### Crystals of space group Pnnm: density and density of states near the Fermi level

Quantum ESPRESSO was used with PBEsol to calculate density and density of states near the Fermi level. The calculations cover 12 crystals of space group Pnnm. The table below gives the results.

```
crystal  density (g/cm³)  DOS within 0.2 eV of the Fermi level (states/eV per atom)
RhTe2              8.362                                                       0.74
CrSb2              7.643                                                       0.56
VS2                4.105                                                       0.53
FeSb2              8.574                                                       0.45
NiAs2              7.188                                                       0.41
CuPtSn2           10.782                                                       0.37
PtGe2             10.839                                                       0.37
CoSb2              8.534                                                       0.31
FeB4               4.684                                                       0.31
MnS2               4.893                                                       0.27
CdAg3             10.458                                                       0.27
CrB4               4.383                                                       0.08
```

For PtGe2, the density is 10.839 g/cm³. No other crystal in the table reaches this value. At the other end, VS2 has the lowest density, 4.105 g/cm³. The density of states near the Fermi level does not follow the density in any clear way here.